Results for crystals of space group Pmm2: maximum atomic spin moments

Using the unnamed code with r2SCAN, we computed the maximum atomic spin moments of 11 crystals of space group Pmm2. The table gives the values. All calculations started from structures that had been relaxed with LDA. The column for mean atomic mass came from the formula alone, not from the calculations. Whether all of these crystals can actually be made was not shown by the calculations, and some exist only on paper.

| crystal | max. spin moment of an atom (μB) | mean atomic mass (u) |
|---|---|---|
| RbTiSeS | 0.795 | 61.1 |
| CsTiSeS | 0.783 | 73.0 |
| Co3Pd | 2.006 | 70.8 |
| Fe2Ni5PdPt4 | 3.297 | 107.7 |
| KTiSeS | 0.796 | 49.5 |
| CsTiTeSe | 0.865 | 96.8 |
| Ni3Pd | 0.849 | 70.6 |
| MnFe2Ni5Pt4 | 3.655 | 103.4 |
| TiVPb2S6 | 0.916 | 70.6 |
| TiVPb2Se6 | 1.126 | 98.7 |
| Fe2CoNi5Pt4 | 3.300 | 103.7 |

The maximum atomic spin moment ranged from 0.783 μB for CsTiSeS to 3.655 μB for MnFe2Ni5Pt4. Crystals with a larger maximum atomic spin moment mostly had a higher mean atomic mass as well, though not in every case. Comparing Ni3Pd with CsTiSeS gave an exception. Ni3Pd had a larger maximum atomic spin moment, 0.849 μB against 0.783 μB, and still a mean atomic mass that was lower, 70.6 u against 73.0 u. The mean maximum atomic spin moment was 3.417 μB among the 3 crystals that contain platinum and 1.017 μB among the rest. In the series KTiSeS 0.796 μB, RbTiSeS 0.795 μB, CsTiSeS 0.783 μB, where one element moved down its group, the maximum atomic spin moment decreased at every step.